For this exercise we take 15 crystals of space group Pmm2 and tabulate their Young's modulus and bulk modulus, values that were calculated with PET-OMat-S using UPET. The mean atomic mass in the table is not a result of the calculations but follows directly from the formula.

```
crystal	Young's modulus (GPa)	bulk modulus (GPa)	mean atomic mass (u)
MgPbSeS	46	33.8	85.6
InNiCuSn	59	78.9	88.9
ZrTiH2	62	113.2	35.3
Al4Bi2SbP	69	48.5	84.8
In4SbP2N	71	56.5	82.1
InNi6Bi	109	139.4	84.5
GaNi6Bi	114	157.0	78.9
Ti2TaNbSi2Ge2	118	143.1	71.4
AlNi6Bi	121	158.7	73.5
Hf2Ti3W3Si8	136	154.7	79.8
CoPtSiGe	150	173.5	88.7
ZrTaAl4Co6	181	162.5	61.1
Ti3TaSi4	196	144.8	54.6
TaNbC2	275	269.8	74.5
CoRh2Ir	288	220.6	114.2
```

The Young's modulus is highest for CoRh2Ir, at 288 GPa, and lowest for MgPbSeS, at 46 GPa. Broadly speaking, the crystals with a higher bulk modulus are also those with a higher Young's modulus, though the link is a tendency rather than a rule. A case that runs against it is AlNi6Bi, whose bulk modulus of 158.7 GPa exceeds the 144.8 GPa of Ti3TaSi4, while its Young's modulus of 121 GPa is lower than the value for Ti3TaSi4, 196 GPa. We find another departure from the pattern in InNiCuSn and Al4Bi2SbP. With 78.9 GPa, the bulk modulus of InNiCuSn is higher than the 48.5 GPa of Al4Bi2SbP, and yet the Young's modulus of InNiCuSn, 59 GPa, is lower than that of Al4Bi2SbP, 69 GPa. Among the crystals, 3 contain cobalt. Their mean Young's modulus is 206 GPa, against 115 GPa for the others. Along AlNi6Bi 121 GPa, GaNi6Bi 114 GPa, InNi6Bi 109 GPa, where only one element is exchanged for its heavier neighbour in the same group, the Young's modulus goes down each time.